## Values of density and mean nearest-neighbour distance for crystals that contain tellurium

We calculated density and mean nearest-neighbour distance for 9 crystals that contain tellurium. The method was bond-order and the program was LAMMPS. The results are collected in the table below. The mean atomic mass is not a calculated result. It follows directly from the formula of each crystal.

```
crystal     structure  mean atomic mass (u)  density (g/cm³)  mean nearest-neighbour distance (Å)
ZnCd4Te5          R3m                   115            5.861                                2.745
ZnCd5Te6         P3m1                   116            5.857                                2.756
Cd4Te3Se          R3m                   114            5.854                                2.729
Cd2TeSe         F-43m                   108            5.852                                2.671
Cd3Te2Se       P6_3mc                   112            5.851                                2.706
ZnTe      zinc blende                    96            5.850                                2.611
Cd2TeSe            Cm                   108            5.848                                2.666
Cd2TeSe         P-4m2                   108            5.847                                2.675
Cd3TeSe2       P6_3mc                   104            5.830                                2.642
```

Most crystals with a higher mean atomic mass also have a larger mean nearest-neighbour distance. This is a tendency, not a strict rule. For the mean nearest-neighbour distance, the two ends of the range are ZnCd5Te6 and ZnTe. ZnCd5Te6 sits at the top with 2.756 Å, and ZnTe sits at the bottom with 2.611 Å.